# Computed mean nearest-neighbour distance and formation energy for a set of crystals that contain silicon

The table lists the mean nearest-neighbour distance and formation energy of 10 crystals that contain silicon, calculated with SevenNet-0 in SevenNet 0.13.0.

```json
[
  {"crystal": "Ti2SiGeO8", "structure": "I-4", "mean nearest-neighbour distance (Å)": 1.78, "formation energy (eV/atom)": -2.50},
  {"crystal": "Si3SnO8", "structure": "Immm", "mean nearest-neighbour distance (Å)": 1.80, "formation energy (eV/atom)": -2.28},
  {"crystal": "ZrSi3O8", "structure": "C2/m", "mean nearest-neighbour distance (Å)": 1.82, "formation energy (eV/atom)": -2.68},
  {"crystal": "ZrSiO4", "structure": "Pmmm", "mean nearest-neighbour distance (Å)": 1.90, "formation energy (eV/atom)": -2.68},
  {"crystal": "InAgSi2O6", "structure": "I-42m", "mean nearest-neighbour distance (Å)": 1.93, "formation energy (eV/atom)": -1.70},
  {"crystal": "Zr2SiGeO8", "structure": "Pmmm", "mean nearest-neighbour distance (Å)": 1.94, "formation energy (eV/atom)": -2.54},
  {"crystal": "NiPdSiGe", "structure": "Pm", "mean nearest-neighbour distance (Å)": 2.40, "formation energy (eV/atom)": -0.47},
  {"crystal": "TaSi3Ge4", "structure": "P-43m", "mean nearest-neighbour distance (Å)": 2.45, "formation energy (eV/atom)": 0.31},
  {"crystal": "MgSiSe3", "structure": "R-3", "mean nearest-neighbour distance (Å)": 2.49, "formation energy (eV/atom)": -0.57},
  {"crystal": "Ta2Si3Ge", "structure": "Amm2", "mean nearest-neighbour distance (Å)": 2.71, "formation energy (eV/atom)": -0.27}
]
```

In general, a higher formation energy goes with a larger mean nearest-neighbour distance in this table, although the relation does not hold for every pair. An exception to this tendency is Ti2SiGeO8: its formation energy is higher than that of ZrSiO4 (-2.50 eV/atom against -2.68 eV/atom), yet its mean nearest-neighbour distance is smaller (1.78 Å against 1.90 Å).